For 7 crystals that contain platinum, the density of states near the Fermi level and degree of spin polarisation near the Fermi level were calculated with r2SCAN, using the unnamed plane-wave code, and the results are collected in the table.

| crystal | DOS within 0.2 eV of the Fermi level (states/eV per atom) | degree of spin polarisation (%) |
|---|---|---|
| CoNi2PtRu4 (P4/mmm) | 1.043 | 6.98 |
| Co2Pt2GePb (P-6m2) | 0.464 | 28.44 |
| NiPt2 (fluorite) | 0.670 | 38.53 |
| NiPt3 (Cu3Au type) | 1.327 | 47.57 |
| Fe2CoPt2 (I4mm) | 0.495 | 54.96 |
| Fe5Co2Ni2Pt (P4mm) | 0.660 | 58.99 |
| CoPt (WC type) | 0.871 | 64.43 |

Sorting by degree of spin polarisation near the Fermi level does not put the density of states near the Fermi level values into any recognisable order. In the degree of spin polarisation near the Fermi level column, the top value is found for CoPt and the bottom value for CoNi2PtRu4, 64.43 % and 6.98 % respectively.

It should be kept in mind that some of these crystals exist only on paper, and calculations like these do not show whether they can be made.